# Density, band gap and lattice parameter a in crystals of space group F-43m that contain oxygen, calculated values

Listed below are 20 crystals of space group F-43m that contain oxygen with their density, band gap and lattice parameter a, all calculated in SIESTA with LDA.

\begin{tabular}{lrrr}
\hline
crystal & density (g/cm³) & band gap (eV) & a (Å) \\
\hline
BeSO4 & 1.979 & 6.12 & 7.0647 \\
BaSiSO6 & 5.175 & 0.00 & 7.2222 \\
BaSnSO6 & 5.808 & 0.00 & 7.6016 \\
SiGeO4 & 2.417 & 4.20 & 7.6785 \\
KNbCdWO6 & 7.228 & 0.00 & 7.8394 \\
KCaNbWO6 & 6.220 & 0.00 & 7.8440 \\
BaSrZnWO6 & 7.554 & 2.91 & 7.9440 \\
BaSrHfTiO6 & 7.112 & 2.45 & 7.9957 \\
BaSrZrPdO6 & 6.696 & 1.27 & 8.0125 \\
ZnAl4CdO8 & 5.011 & 3.45 & 8.1854 \\
ZrSiO4 & 2.204 & 5.21 & 8.2055 \\
BaSrZrHfO6 & 7.050 & 3.32 & 8.2251 \\
Mg4SiSnO8 & 4.312 & 3.19 & 8.3059 \\
MgGa4CdO8 & 5.957 & 2.40 & 8.4632 \\
ZnCdRh4O8 & 7.584 & 0.71 & 8.5649 \\
HfTiO4 & 3.055 & 4.07 & 8.5781 \\
HfSnO4 & 3.443 & 3.93 & 8.8652 \\
SiSn6O8 & 5.464 & 1.08 & 10.1820 \\
CsRbW4O12 & 7.124 & 0.00 & 10.2226 \\
Ag8S3O & 5.962 & 1.26 & 10.2803 \\
\hline
\end{tabular}

The density mostly falls as the band gap rises across the table. One exception is BaSrZnWO6. It has a larger band gap than BaSiSO6, 2.91 eV against 0.00 eV, but a higher density, 7.554 g/cm³ against 5.175 g/cm³. A further exception: BaSrHfTiO6 has a larger band gap than BaSnSO6 (2.45 eV against 0.00 eV), while the density of BaSrHfTiO6 (7.112 g/cm³) is higher than that of BaSnSO6 (5.808 g/cm³).

Volumes from LDA are usually slightly smaller than measured ones, which makes the densities slightly too high.